# Data set of crystals of space group I-4 with minimum optical phonon frequency, elastic constant C44 and shear modulus

Listed below are the minimum optical phonon frequency, elastic constant C44 and shear modulus of 14 crystals of space group I-4, as calculated with PET-OMat-S in UPET.

```
crystal      min. optical phonon at Γ (cm⁻¹)  C44 (GPa)  shear modulus (GPa)
Al4SeC2S                                 162       93.1                65.82
Si9Ge                                    153       71.0                59.11
Si9Sn                                    125       65.1                53.77
Si9Pb                                    102       62.3                50.73
Al5BiP4                                   96       53.0                42.13
SiGeS4                                    96       23.3                16.12
MgCdSn2P4                                 71       40.0                29.11
VGaCu2Se4                                 58       25.9                19.16
AlGaCu2Te4                                53       30.7                22.67
AlGaIn2Sb4                                44       28.9                22.24
Cd2GePbAs4                                36       27.3                19.48
CoAg2SiTe4                                36       17.9                13.04
CdCuAgSiTe4                               33       23.6                16.65
GaCuHg2Te4                                27       23.9                17.65
```

Crystals with a higher minimum optical phonon frequency mostly have a higher elastic constant C44 as well, though the rule does not hold for every pair. One exception is SiGeS4: its minimum optical phonon frequency is higher than that of AlGaIn2Sb4 (96 cm⁻¹ against 44 cm⁻¹), yet its elastic constant C44 is lower, at 23.3 GPa against 28.9 GPa. The 4 crystals that contain tellurium have a mean minimum optical phonon frequency of 37 cm⁻¹. For the others, the mean is 94 cm⁻¹. The highest minimum optical phonon frequency in the table belongs to Al4SeC2S, at 162 cm⁻¹, and the lowest to GaCuHg2Te4, at 27 cm⁻¹. Whether every crystal listed here can actually be made is not something these calculations show, and some are known only on paper.